**Single layers: energy above the bulk and effective electron mass**

The rows hold 8 single layers. Their energy above the bulk and effective electron mass are calculated values, obtained with PBE+D3(BJ) in VASP 6.6.1.

```
crystal   energy above the bulk (J/m²)  electron mass (mₑ)
Bi5SbTe9                          0.45                0.10
BiTeCl                            0.30                0.15
In4Se3S                           0.29                0.20
In3Se2S                           0.30                0.20
MgI2                              0.21                0.40
AlInS3                            0.31                0.45
CdCl2                             0.18                0.47
LaScTe3                           0.35                1.42
```

No clear link between energy above the bulk and effective electron mass appears here. Averaged over the 3 crystals that contain tellurium, the energy above the bulk is 0.37 J/m². Over all other crystals it is 0.26 J/m².